### Crystals of three elements with their computed effective electron mass and band gap

Listed are 10 crystals of three elements together with their effective electron mass and band gap. The numbers come from calculations with vdW-DF-cx, run in SIESTA. Be aware that the structures were not relaxed with the same method. The relaxation was done earlier with PBEsol.

<table>
<tr><th>crystal</th><th>structure</th><th>electron mass (mₑ)</th><th>band gap (eV)</th></tr>
<tr><td>Mg2TiO4</td><td>Imma</td><td>1.460</td><td>2.7</td></tr>
<tr><td>CrPO5</td><td>P4/n</td><td>2.691</td><td>1.1</td></tr>
<tr><td>BaTiO3</td><td>cubic perovskite</td><td>0.561</td><td>1.8</td></tr>
<tr><td>ZrHfO4</td><td>Pmmn</td><td>0.910</td><td>4.1</td></tr>
<tr><td>NaBiO2</td><td>P4mm</td><td>0.352</td><td>1.0</td></tr>
<tr><td>Ga2CoO4</td><td>spinel</td><td>1.924</td><td>0.6</td></tr>
<tr><td>AlIn4P5</td><td>R3m</td><td>0.087</td><td>1.1</td></tr>
<tr><td>Li4SiO4</td><td>Cmcm</td><td>0.603</td><td>5.4</td></tr>
<tr><td>Si3GeSn</td><td>Cm</td><td>0.232</td><td>0.3</td></tr>
<tr><td>La2Mn2O7</td><td>Fd-3m</td><td>1.146</td><td>0.7</td></tr>
</table>

Within this table, the band gap and the effective electron mass look unrelated. The effective electron mass spans a range from 0.087 mₑ for AlIn4P5 up to 2.691 mₑ for CrPO5, which mark the smallest and largest values in the set.